### Tabulated linear thermal expansion coefficient at 300 K, mean nearest-neighbour distance and Debye temperature of crystals of space group Pm-3n

The table below lists the linear thermal expansion coefficient at 300 K, mean nearest-neighbour distance and Debye temperature of 9 crystals of space group Pm-3n, as calculated with PBEsol in VASP.

```
crystal,linear thermal expansion at 300 K (×10⁻⁶/K),mean nearest-neighbour distance (Å),elastic Debye temperature (K)
Nb3Ir,5.4,2.63,397
V3Ir,6.2,2.43,490
Mo3Ge,6.3,2.53,483
V3Si,7.2,2.39,385
V3As,7.4,2.41,563
Zr3Au,8.8,2.81,304
Ti3Pt,9.1,2.56,353
Zr3Hg,9.1,2.84,317
Zr3Sn,9.1,2.87,285
```

Of the crystals in the table, Zr3Sn has the largest mean nearest-neighbour distance, at 2.87 Å, and V3Si has the smallest, at 2.39 Å. As a rule, though not without exceptions, the crystals with the higher Debye temperature are those with the smaller mean nearest-neighbour distance. One exception is V3Ir, compared with V3Si. Although the Debye temperature of V3Ir is higher (490 K against 385 K), its mean nearest-neighbour distance (2.43 Å) is larger than that of V3Si (2.39 Å).